Here we have 12 point defects in crystals that contain niobium, and for each one the table lists the density of states near the Fermi level, defect formation energy and outward shift of the neighbours, all calculated with PBEsol in VASP.

| crystal | crystal structure | defect | DOS within 0.4 eV of the Fermi level (states/eV per atom) | defect formation energy (eV) | mean outward shift of neighbours (Å) |
|---|---|---|---|---|---|
| HfNbC2 | R-3m | C vacancy, cell of 27 atoms | 0.28 | 0.69 | 0.08 |
| Nb3Al | Pm-3n | Nb-on-Al antisite, cell of 32 atoms | 1.12 | 0.55 | 0.02 |
| HfTa2NbC4 | P2/m | Hf-on-Ta antisite (site 2 of 2), cell of 32 atoms | 0.30 | -0.62 | 0.03 |
| TaNb3AsP3 | Pmm2 | Nb vacancy (next to 4 As and 2 P), cell of 31 atoms | 0.40 | 3.93 | -0.08 |
| NbPbO3 | cubic perovskite | O vacancy, cell of 39 atoms | 0.33 | 4.45 | 0.00 |
| Hf2NbC3 | I4/mmm | Nb-on-Hf antisite, cell of 30 atoms | 0.26 | 0.77 | -0.02 |
| Nb2Al | P6_3/mmc | Al-on-Nb antisite (11-fold site), cell of 36 atoms | 0.68 | 0.55 | -0.03 |
| TaNb3N4 | P-6m2 | N vacancy (next to 4 Nb and 2 Ta), cell of 23 atoms | 0.26 | 4.85 | 0.01 |
| TaNbN2 | Pmm2 | Nb-on-Ta antisite (site 1 of 2), cell of 24 atoms | 0.10 | -0.03 | 0.01 |
| NbWSi4 | Cmmm | Nb vacancy, cell of 35 atoms | 0.29 | 4.05 | -0.08 |
| NbAl2Ru3 | Cmmm | Nb-on-Ru antisite (14-fold site), cell of 24 atoms | 0.38 | 1.49 | 0.03 |
| TaNbC2 | P2/m | Ta vacancy (site 1 of 2), cell of 23 atoms | 0.31 | 5.02 | 0.04 |

Here the defect formation energy doesn't say much about the outward shift of the neighbours, and the two don't line up in any clear way. If we take just the 3 crystals that contain hafnium, their defect formation energy averages 0.28 eV, against 2.76 eV for the other crystals.

Energies of the defects are for atoms exchanged with the pure elements, and the defects are neutral.